Below are volume per atom, transverse speed of sound and minimum optical phonon frequency of 15 crystals of space group Pmm2 that contain tin. All values were calculated in MACE 0.3.16 with MACE-MPA-0.

```
crystal	volume per atom (Å³)	transverse speed of sound (km/s)	min. optical phonon at Γ (cm⁻¹)
AlGe2Sn	21.288	1.88	37
Co3Cu3Sn2	13.494	2.25	82
Cu6Ag6Sn3Sb	17.210	1.42	30
Ni6Sn2BiSb	16.323	2.22	48
Cu2AgSn	16.175	1.66	51
Ni2CuSn	13.329	2.29	91
HfAg5Sn2	19.674	1.26	42
NiCu5Sn2	14.115	2.09	86
Cu12Sn3Sb	14.537	1.86	48
ZnSnSbP	27.502	1.97	58
SrCaSn2O6	13.832	3.56	58
NiCuAg4Sn2	17.465	1.40	35
Co3Ag3Sn2	16.247	1.81	54
BaSn2PbO6	14.529	3.08	44
Co2AgSn	15.052	1.85	62
```

Of all entries, Ni2CuSn has the highest minimum optical phonon frequency and Cu6Ag6Sn3Sb the lowest minimum optical phonon frequency, at 91 cm⁻¹ and 30 cm⁻¹. A higher minimum optical phonon frequency tends to go with a smaller volume per atom, with some exceptions. The trend does not hold for ZnSnSbP and BaSn2PbO6. ZnSnSbP has the higher minimum optical phonon frequency, 58 cm⁻¹ against 44 cm⁻¹, but its volume per atom is larger, 27.502 Å³ against 14.529 Å³.